Using CP2K at the LDA level, the surface energy and band gap were worked out for 17 films with (11-20) faces that contain aluminium, as the table shows.

```
crystal           crystal structure    film  surface energy (J/m²)  band gap (eV)
Al(11-20)                       hcp   8.5 Å                  1.073          0.000
Al2In(11-20)              CdI2 type   6.0 Å                  0.671          0.000
AlNi(11-20)                    R-3m   8.1 Å                  2.087          0.000
LaAl2Ge2(11-20)               P-3m1   6.4 Å                  1.066          0.000
AlCu(11-20)                    R-3m   5.5 Å                  1.415          0.000
Al2GaNi2(11-20)                P3m1   4.0 Å                  1.910          0.000
Al3CoCu(11-20)                 P3m1   8.1 Å                  1.874          0.000
Al2Ni(11-20)                  P-3m1  11.1 Å                  1.692          0.000
YSc2AlN4(11-20)                 R3m   7.9 Å                  2.696          0.531
AlBBiAs(11-20)                  R3m   7.9 Å                  0.855          0.535
Al3InBAs5(11-20)                R3m   7.9 Å                  0.645          0.919
AlGaPN(11-20)                   R3m   7.1 Å                  0.719          0.990
Al2PN(11-20)                   P3m1   8.7 Å                  0.502          1.134
AlGaSbAs(11-20)                 R3m   4.1 Å                  0.617          1.468
AlGaB2N4(11-20)                P3m1   7.2 Å                  1.146          2.166
GaAlN2(11-20)                  P3m1   7.9 Å                  2.305          2.222
AlN(11-20)                 wurtzite   9.3 Å                  2.599          3.249
```

No clear link between the surface energy and the band gap emerged from these values. For the 3 crystals that contain arsenic, the average surface energy was 0.706 J/m². The remaining crystals averaged 1.554 J/m².